**Results for crystals of space group I4/mmm that contain oxygen: band gap and effective electron mass**

This table covers 11 crystals of space group I4/mmm that contain oxygen. Their band gap and effective electron mass come from r2SCAN calculations run in the unnamed code. The mean atomic mass column is derived from each formula rather than computed.

| crystal | band gap (eV) | mean atomic mass (u) | electron mass (mₑ) |
|---|---|---|---|
| CaO2 | 3.62 | 24.0 | 1.31 |
| Li2La2Si3O10 | 3.23 | 31.5 | 1.20 |
| Sr3Al2O6 | 2.64 | 37.5 | 0.61 |
| Na2La2Ti3O10 | 2.59 | 36.9 | 0.64 |
| Na2La2Sn3O10 | 2.56 | 49.4 | 0.31 |
| Ba2SrCaTi4O12 | 2.23 | 39.3 | 0.62 |
| Y2NiO4 | 1.09 | 42.9 | 0.54 |
| In2Ge3O6 | 1.06 | 49.4 | 0.72 |
| Ba2Sr2P2O | 0.93 | 75.4 | 0.27 |
| Ba4ZrHfPb2O12 | 0.86 | 71.3 | 0.22 |
| In2Sn3O6 | 0.40 | 62.0 | 0.36 |

Crystals with a higher mean atomic mass mostly have a smaller effective electron mass. Compare In2Ge3O6 with Sr3Al2O6: the mean atomic mass is 49.4 u against 37.5 u, while the effective electron mass is 0.72 mₑ against 0.61 mₑ, so In2Ge3O6 has the larger effective electron mass despite the higher mean atomic mass. For the rest of the table the mean effective electron mass is 0.71 mₑ, compared with 0.37 mₑ for the 3 crystals that contain barium.